**Density, formation energy and band gap for a set of crystals of space group Cm**

Calculations with rev-vdW-DF2 in Quantum ESPRESSO 7.5 were carried out for 11 crystals of space group Cm. The table gives the resulting density, formation energy and band gap.

| crystal | density (g/cm³) | formation energy (eV/atom) | band gap (eV) |
|---|---|---|---|
| Sc6Sn3Te11Se | 5.508 | -0.9553 | 0.316 |
| Sb4Te5Se | 6.284 | -0.1068 | 0.000 |
| B3PN2 | 2.612 | -0.6897 | 0.826 |
| In6Sn3Te11Se | 6.466 | -0.2788 | 0.000 |
| Bi3SbTe6 | 7.350 | -0.1999 | 0.184 |
| Bi3SbTe4S2 | 7.024 | -0.2673 | 0.257 |
| WSeS | 8.430 | -0.7582 | 0.976 |
| Ga5InTe6 | 5.435 | -0.3150 | 0.592 |
| Mo4Te5Se3 | 7.340 | -0.3707 | 0.482 |
| Cd2Si2Sb3I3 | 5.740 | -0.1349 | 0.000 |
| Si2PbS | 4.935 | 0.0413 | 0.000 |

The table does not suggest any clear connection between the density and the formation energy. With values of 5.508 g/cm³ and 5.435 g/cm³, Sc6Sn3Te11Se and Ga5InTe6 hardly differ in density. Their formation energy, however, is -0.9553 eV/atom and -0.3150 eV/atom respectively. The density ranges from 2.612 g/cm³ for B3PN2 to 8.430 g/cm³ for WSeS.